The following table gives the calculated surface energy and mean nearest-neighbour distance for each of 11 films that contain gold. All values were obtained with PET-OMat-S in UPET.

| crystal | crystal structure | film | surface energy (J/m²) | mean nearest-neighbour distance (Å) |
|---|---|---|---|---|
| Au2PbP2(110) | Cmcm | 12.7 Å | 0.277 | 2.421 |
| Ca2AuN(010) | Cmcm | 4.9 Å | 0.505 | 2.543 |
| InAgAu3(11-20) | P3m1 | 6.9 Å | 0.632 | 2.789 |
| AuPdSn2(11-20) | P-3m1 | 8.3 Å | 0.642 | 2.738 |
| Au3Bi(100) | Pmmn | 4.6 Å | 0.659 | 2.826 |
| NiAuSn2(11-20) | P-3m1 | 6.3 Å | 0.801 | 2.605 |
| AgAu(11-20) | R-3m | 7.3 Å | 0.864 | 2.851 |
| MnAu4(110) | I4/m | 4.5 Å | 0.948 | 2.732 |
| VAu4(110) | I4/m | 4.5 Å | 0.989 | 2.737 |
| Cu2Au(11-20) | CdI2 type | 5.6 Å | 1.193 | 2.482 |
| AuPt(10-10) | R-3m | 6.5 Å | 1.246 | 2.742 |

No consistent connection between the mean nearest-neighbour distance and the surface energy can be discerned in these data. Although the mean nearest-neighbour distance of AuPdSn2(11-20), 2.738 Å, is close to that of AuPt(10-10), 2.742 Å, their surface energies differ clearly: 0.642 J/m² against 1.246 J/m². The surface energy ranges from 0.277 J/m² for Au2PbP2(110) to 1.246 J/m² for AuPt(10-10).